Each of the 7 crystals of space group P-31m that contain carbon below was calculated with r2SCAN in the unnamed plane-wave code, and the table gives the resulting lattice parameter a, electron mean free path at 300 K, c-axis phonon-limited resistivity at 300 K and electron–phonon coupling constant.

```
crystal  a (Å)  electron mean free path at 300 K (nm)  c-axis phonon-limited resistivity at 300 K (μΩ cm)  electron–phonon coupling λ
W2C      5.224                                   2.27                                                  46                       1.155
Mo2C     5.217                                   2.23                                                  50                       1.024
V6CN2    4.918                                   4.42                                                  25                       0.404
Ta6CN2   5.326                                   6.61                                                  20                       0.370
Ta2C     5.405                                   6.46                                                  24                       0.364
Nb6CN2   5.341                                   7.06                                                  23                       0.346
Nb2C     5.432                                   5.71                                                  30                       0.336
```

In most cases a crystal whose lattice parameter a is larger than another's has an electron–phonon coupling constant that is smaller. Compare W2C and V6CN2: the lattice parameter a is 5.224 Å for W2C and 4.918 Å for V6CN2, while the electron–phonon coupling constant is 1.155 and 0.404. So here the larger lattice parameter a goes with the larger electron–phonon coupling constant.

The lattice parameter a ranges from 4.918 Å for V6CN2 up to 5.432 Å for Nb2C. Down the group, the lattice parameter a goes up at some steps and down at others: V6CN2 4.918 Å, Nb6CN2 5.341 Å, Ta6CN2 5.326 Å.